The table lists 13 point defects in crystals that contain oxygen with their maximum gap near the Fermi level and maximum atomic spin moment, calculated with PBE+D3 in SIESTA 5.4.2. A relaxation with PBEsol preceded these calculations and fixed the structures.

| crystal | crystal structure | defect | max. gap near the Fermi level (eV) | max. spin moment of an atom (μB) |
|---|---|---|---|---|
| ZnIn4CdO8 | F-43m | In vacancy, cell of 27 atoms | 0.917 | 0.5 |
| In2O3 | R-3c | In vacancy, cell of 29 atoms | 0.959 | 0.6 |
| SiSn3O8 | Cmmm | Sn vacancy (site 1 of 2), cell of 23 atoms | 0.979 | 0.7 |
| SnSiO4 | Cmmm | N-doped, cell of 24 atoms | 1.089 | 0.7 |
| LiLa4AuO8 | Cmmm | La vacancy (site 2 of 2), cell of 27 atoms | 1.461 | 0.5 |
| LiAl4Cu3O8 | C2 | Pb-doped, cell of 32 atoms | 1.772 | 0.3 |
| GeO2 | P3_121 | H-doped, cell of 27 atoms | 2.050 | 0.3 |
| AlGaIn2O6 | R3 | In vacancy (site 1 of 2), cell of 39 atoms | 2.119 | 0.4 |
| La2O3 | P-3m1 | P-doped, +1.5% biaxial strain in the (0001) plane, cell of 30 atoms | 2.288 | 0.7 |
| La2Si3N4O3 | P-42_1m | 8.33% B | 2.491 | 0.2 |
| CaH2CClO3 | C2/m | Li interstitial, cell of 33 atoms | 3.130 | 0.3 |
| Na6S2ClO8F | Fm-3m | Cl-on-S antisite, cell of 36 atoms | 3.152 | 0.2 |
| Li3Al2GaO6 | C2/m | Li vacancy (site 1 of 2), cell of 35 atoms | 5.102 | 0.1 |

The maximum gap near the Fermi level and the maximum atomic spin moment tend to move in opposite directions: a larger maximum gap near the Fermi level usually means a smaller maximum atomic spin moment. For P-doped La2O3 and the In vacancy in ZnIn4CdO8, the maximum gap near the Fermi level is 2.288 eV and 0.917 eV, and the maximum atomic spin moment is 0.7 μB and 0.5 μB. Here the crystal with the larger maximum gap near the Fermi level has the larger maximum atomic spin moment, against the tendency. Another exception is N-doped SnSiO4 compared with the In vacancy in In2O3. Although N-doped SnSiO4 has the larger maximum gap near the Fermi level, 1.089 eV against 0.959 eV for the In vacancy in In2O3, it has a larger maximum atomic spin moment: 0.7 μB against 0.6 μB.